The following table contains calculated values: the entropy at 298 K and shear modulus of 7 crystals of space group P4/mmm that contain lead, obtained with PBEsol in VASP 6.6.1.

| crystal | entropy at 298 K (J/(K·mol of atoms)) | shear modulus (GPa) |
|---|---|---|
| CaPbSe2 | 43.15 | 29.8 |
| CaPbS2 | 36.38 | 34.1 |
| SnPb | 60.20 | 11.4 |
| Mg4SiPb | 31.98 | 31.2 |
| CaPbTe2 | 48.51 | 23.6 |
| SnPbTe2 | 52.85 | 29.1 |
| CaPbF4 | 29.81 | 31.1 |

As the entropy at 298 K increases, the shear modulus mostly decreases. An exception is CaPbS2. Its entropy at 298 K of 36.38 J/(K·mol of atoms) exceeds the 29.81 J/(K·mol of atoms) of CaPbF4, but its shear modulus, 34.1 GPa, is higher than that of CaPbF4, 31.1 GPa. The shear modulus decreases at every step of the series CaPbS2 34.1 GPa, CaPbSe2 29.8 GPa, CaPbTe2 23.6 GPa, in which one element is replaced by the next one down its group.